# Films that contain sulfur, calculated electron affinity and band gap

The table below lists the electron affinity and band gap of 17 films that contain sulfur, calculated at the PBE level with CP2K 2026.2. The crystal structures were relaxed beforehand with PBEsol.

```
crystal,crystal structure,film,electron affinity (eV),band gap (eV)
ZnHgS2(11-20),P3m1,5.9 Å,4.11,1.87
CsTlP2S6(100),Imm2,10.6 Å,3.96,1.56
ZrHfS4(010),P2_1/m,5.6 Å,4.24,0.74
Cd5Te2SeS2(11-20),R3m,8.7 Å,3.89,1.45
Pb5Se2S3(11-20),R-3m,4.2 Å,3.15,1.66
Zn2SO(010),Cm,15.6 Å,4.29,1.81
Al2CS(11-20),P3m1,6.9 Å,3.35,1.57
BaCSNCl(010),P2_1/m,9.1 Å,1.71,3.99
CuBS2(110),I-42d,7.0 Å,3.91,1.44
ZrS2(001),P2_1/c,9.3 Å,4.36,1.08
Na3PTeS3(001),–,"14 Å, Te at the surface",3.86,1.67
LiCuS2(100),Pnnm,8.8 Å,5.21,0.72
Pb4SeS3(11-20),R-3m,8.4 Å,3.39,1.19
Na2S(001),Pnma,16.6 Å,2.02,1.95
SnS2(001),Fd-3m,5.2 Å,4.64,1.27
HgS(110),zinc blende,16.6 Å,5.19,0.30
AlAgS2(11-20),P3m1,12.2 Å,4.35,1.53
```

There is a general tendency for the band gap to be smaller where the electron affinity is larger. Compare Zn2SO(010) with Pb4SeS3(11-20): electron affinity 4.29 eV against 3.39 eV, band gap 1.81 eV against 1.19 eV. Here the larger electron affinity comes with a larger band gap, contrary to the tendency. LiCuS2(100) shows the largest electron affinity in the table, at 5.21 eV, whilst BaCSNCl(010) shows the smallest, at 1.71 eV.